Computed work function and density of states near the Fermi level, films with (001) faces

The table lists the work function and density of states near the Fermi level of 8 films with (001) faces, calculated with LDA in PySCF 2.15.1. The geometries used here come from an earlier relaxation with PBE.

| crystal | crystal structure | film | work function (eV) | DOS within 0.2 eV of the Fermi level (states/eV per atom) |
|---|---|---|---|---|
| Ga3In3Bi4P2(001) | – | 15 Å, P at the surface | 5.426 | 0.42 |
| Ga3In3Bi4As2(001) | – | 15 Å, As at the surface | 5.126 | 0.38 |
| AuSn4(001) | Ccce | 10.0 Å | 4.672 | 0.45 |
| TaC(001) | – | 13 Å, Ta at the surface | 4.137 | 0.26 |
| Ta2MoC3(001) | – | 13 Å, Mo at the surface | 4.716 | 0.41 |
| Au2Pd(001) | – | 12 Å, Au at the surface | 5.682 | 0.43 |
| LuBi(001) | rock salt | 12.5 Å | 4.415 | 0.13 |
| Rh(001) | – | 12 Å, Rh at the surface | 5.490 | 1.55 |

Of all entries, Rh(001) has the highest density of states near the Fermi level (1.55 states/eV per atom). The lowest belongs to LuBi(001) (0.13 states/eV per atom). The work function and the density of states near the Fermi level tend to rise together. Where the work function is larger, the density of states near the Fermi level is mostly higher. The tendency does not hold for Ga3In3Bi4P2(001) and AuSn4(001). Although Ga3In3Bi4P2(001) has the larger work function, 5.426 eV against 4.672 eV, its density of states near the Fermi level of 0.42 states/eV per atom is lower than the 0.45 states/eV per atom of AuSn4(001).